Results for point defects in crystals that contain tellurium: maximum gap near the Fermi level, distance to the site's neighbours and change in volume per atom

We calculated the maximum gap near the Fermi level, distance to the site's neighbours and change in volume per atom of 9 point defects in crystals that contain tellurium with PBEsol, running the unnamed code, and the values are set out in the table below.

```
crystal     crystal structure                      defect  max. gap near the Fermi level (eV)  mean distance to neighbours (Å)  change in volume (%)
GaCuTe2                 I-42d  Ag-doped, cell of 40 atoms                                 0.3                           2.7057                 1.127
Sr5TeSe4                 I4/m   S-doped, cell of 40 atoms                                 1.9                           3.0673                -0.526
Ga2TeSe2               I4_1md  Ge-doped, cell of 40 atoms                                 0.7                           2.5982                 0.096
ZnCdTeSe                   Cm                    8.33% Al                                 0.2                           2.5851                 0.810
ZnTe              zinc blende                    6.25% Cl                                 1.0                           2.6173                -0.125
MgTe                NiAs type  Se-doped, cell of 48 atoms                                 0.9                           2.8297                -0.868
ZnAg2SiTe4                I-4  Ga-doped, cell of 40 atoms                                 0.6                           2.6210                 0.144
MgZn2Te3                 Imm2  In-doped, cell of 30 atoms                                 1.2                           2.9022                 2.709
Sr4Te3S                 Pm-3m   K-doped, cell of 32 atoms                                 1.8                           3.2954                 0.308
```

The values of the distance to the site's neighbours spanned the range between ZnCdTeSe with 8.33% Al, with 2.5851 Å, and K-doped Sr4Te3S, with 3.2954 Å. Crystals with a larger maximum gap near the Fermi level tended to have a larger distance to the site's neighbours as well. One exception was Ge-doped Ga2TeSe2: its maximum gap near the Fermi level was larger than that of Ag-doped GaCuTe2 (0.7 eV against 0.3 eV), yet its distance to the site's neighbours, 2.5982 Å, was smaller than the 2.7057 Å of Ag-doped GaCuTe2.